Here are 7 point defects in crystals that contain platinum. The columns show change in volume per atom and distance to the site's neighbours. These are calculated values. The method is MACE-MPA-0, and the program is MACE.

```json
[
  {"crystal": "PtTe", "crystal structure": "NiAs type", "defect": "Mn-doped, cell of 32 atoms", "change in volume (%)": 0.2, "mean distance to neighbours (Å)": 2.876},
  {"crystal": "AuPt7", "crystal structure": "Fm-3m", "defect": "3.57% Pd", "change in volume (%)": -0.1, "mean distance to neighbours (Å)": 2.820},
  {"crystal": "Fe3Ni4Pd2Pt3", "crystal structure": "Pmm2", "defect": "12.5% Mn", "change in volume (%)": 0.9, "mean distance to neighbours (Å)": 2.694},
  {"crystal": "CoNiPt2", "crystal structure": "Cmmm", "defect": "12.5% Fe", "change in volume (%)": 0.2, "mean distance to neighbours (Å)": 2.681},
  {"crystal": "PtSi", "crystal structure": "Pnma", "defect": "6.25% Ge", "change in volume (%)": 0.7, "mean distance to neighbours (Å)": 2.670},
  {"crystal": "Ni3PtSi2Ge2", "crystal structure": "Pm", "defect": "8.33% Cu", "change in volume (%)": 0.7, "mean distance to neighbours (Å)": 2.661},
  {"crystal": "PtSn3P2", "crystal structure": "P1", "defect": "12.5% Ge", "change in volume (%)": 1.0, "mean distance to neighbours (Å)": 2.616}
]
```

A larger distance to the site's neighbours mostly goes with a smaller change in volume per atom. The link is not strict. Not every pair fits. Fe3Ni4Pd2Pt3 with 12.5% Mn has the larger distance to the site's neighbours, 2.694 Å compared with 2.670 Å for PtSi with 6.25% Ge. Its change in volume per atom, 0.9 %, is larger than the 0.7 % of PtSi with 6.25% Ge. PtSn3P2 with 12.5% Ge has the largest change in volume per atom in the table, at 1.0 %. AuPt7 with 3.57% Pd has the smallest, at -0.1 %.